Electron affinity and band gap of films that contain sulfur

Below are electron affinity and band gap for 8 films that contain sulfur. The values come from PBE+D3(BJ) calculations run in CP2K. All crystals were relaxed with PBEsol first.

| crystal | crystal structure | film | electron affinity (eV) | band gap (eV) |
|---|---|---|---|---|
| ZnS(11-20) | wurtzite | 11.3 Å | 3.517 | 2.63 |
| ZnSiCS(11-20) | R3m | 6.6 Å | 3.754 | 1.12 |
| CdZnS2(11-20) | R3m | 5.9 Å | 3.834 | 2.09 |
| Zn2SeS(010) | Pmc2_1 | 13.4 Å | 3.869 | 1.77 |
| CdPbS2(10-10) | R-3m | 5.8 Å | 3.892 | 1.11 |
| MgS(110) | rock salt | 5.5 Å | 4.241 | 0.50 |
| Hg2SeS(11-20) | P3m1 | 6.4 Å | 4.335 | 1.28 |
| GaCu2BS4(100) | I-4 | 10.2 Å | 4.453 | 0.99 |

- 4.453 eV for GaCu2BS4(100) is the largest electron affinity listed. The smallest is 3.517 eV, for ZnS(11-20).
- Mostly, the electron affinity is smaller in crystals whose band gap is larger.
- Against the trend, Zn2SeS(010) has a larger band gap than ZnSiCS(11-20), 1.77 eV against 1.12 eV, and an electron affinity that is larger, 3.869 eV against 3.754 eV.
- Mean electron affinity: 3.744 eV for the 4 crystals that contain zinc, 4.230 eV for the others.